We look at 7 crystals with the zinc-blende structure. Their formation energy and lattice parameter a were calculated with rev-vdW-DF2. The code was VASP.

| crystal | formation energy (eV/atom) | a (Å) |
|---|---|---|
| BeS | -1.23 | 4.86 |
| TlI | -0.68 | 7.83 |
| SnS | -0.24 | 6.48 |
| SnO | -0.97 | 5.44 |
| CdSe | -0.56 | 6.15 |
| GaSb | -0.13 | 6.17 |
| ZnO | -1.58 | 4.59 |

As a rule, a larger lattice parameter a comes with a higher formation energy. The rule is not strict. Compare TlI with GaSb. TlI has the larger lattice parameter a: 7.83 Å against 6.17 Å. Its formation energy is lower, though: -0.68 eV/atom against -0.13 eV/atom. GaSb has the highest formation energy, at -0.13 eV/atom. ZnO has the lowest, at -1.58 eV/atom.